The effective hole mass and band gap shown in the table for 7 crystals of space group R3 are not measured but computed, using LDA as implemented in CP2K 2026.2. It should be kept in mind that the geometries come from a prior relaxation with PBEsol. The mean atomic mass requires no calculation of the crystal at all, since it follows from the formula.

```json
[
  {"crystal": "InCo3O6", "mean atomic mass (u)": 38.76, "hole mass (mₑ)": 3.80, "band gap (eV)": 0.37},
  {"crystal": "Ti2CdSnO6", "mean atomic mass (u)": 42.28, "hole mass (mₑ)": 2.74, "band gap (eV)": 1.38},
  {"crystal": "Al2Ga3InN6", "mean atomic mass (u)": 38.50, "hole mass (mₑ)": 0.50, "band gap (eV)": 2.03},
  {"crystal": "YScBi2O6", "mean atomic mass (u)": 64.78, "hole mass (mₑ)": 0.69, "band gap (eV)": 2.32},
  {"crystal": "ZrTiZn2O6", "mean atomic mass (u)": 36.58, "hole mass (mₑ)": 1.54, "band gap (eV)": 2.63},
  {"crystal": "Al3InO6", "mean atomic mass (u)": 29.18, "hole mass (mₑ)": 2.16, "band gap (eV)": 3.61},
  {"crystal": "LaSc2AlO6", "mean atomic mass (u)": 35.18, "hole mass (mₑ)": 1.98, "band gap (eV)": 4.09}
]
```

- The table suggests that the band gap runs against the mean atomic mass, so that a higher mean atomic mass generally goes along with a smaller band gap.
- Compare YScBi2O6 with InCo3O6: YScBi2O6 has the higher mean atomic mass, 64.78 u against 38.76 u, while its band gap of 2.32 eV is larger than the 0.37 eV of InCo3O6.
- Among the crystals in the table, 3 contain aluminium. Their mean band gap is 3.24 eV, whereas the mean for the others is 1.67 eV.

It is worth remembering that LDA usually gives band gaps that are smaller than those measured.